Calculated minimum optical phonon frequency, maximum zone-centre phonon frequency without LO shift and mean nearest-neighbour distance of crystals of space group C2/m that contain sulfur

This table gives calculated values of minimum optical phonon frequency, maximum zone-centre phonon frequency without LO shift and mean nearest-neighbour distance for 9 crystals of space group C2/m that contain sulfur. The calculations were done with LDA in CP2K.

| crystal | min. optical phonon at Γ (cm⁻¹) | max. phonon at Γ, no LO shift (cm⁻¹) | mean nearest-neighbour distance (Å) |
|---|---|---|---|
| Ca2Si2Te3S3 | −97 | 480 | 2.5081 |
| Cd2Si2Te3S3 | −147 | 417 | 2.4724 |
| TiSnSe2S2 | −38 | 329 | 2.5000 |
| SnSeS | 65 | 305 | 2.6078 |
| GeSeS | 84 | 348 | 2.4272 |
| Bi4Se5S | 44 | 196 | 2.8694 |
| InS | 53 | 299 | 2.5253 |
| Ca5SeS4 | 108 | 288 | 2.7958 |
| CdSn2PbS4 | 59 | 241 | 2.7595 |

Of the crystals in the table, Bi4Se5S has the largest mean nearest-neighbour distance, at 2.8694 Å, and GeSeS has the smallest, at 2.4272 Å. In most cases, a crystal whose mean nearest-neighbour distance is larger has a lower maximum zone-centre phonon frequency without LO shift. Compared with GeSeS, Ca2Si2Te3S3 has the larger mean nearest-neighbour distance (2.5081 Å against 2.4272 Å), yet its maximum zone-centre phonon frequency without LO shift of 480 cm⁻¹ is higher than the 348 cm⁻¹ of GeSeS. The mean nearest-neighbour distance of Ca2Si2Te3S3 is 2.5081 Å, very close to the 2.5253 Å of InS. Their maximum zone-centre phonon frequency without LO shift, on the other hand, is quite different, at 480 cm⁻¹ and 299 cm⁻¹.

Look out for any negative numbers in this table. By convention, a negative phonon frequency represents an imaginary one, and that means the structure is not stable as it stands.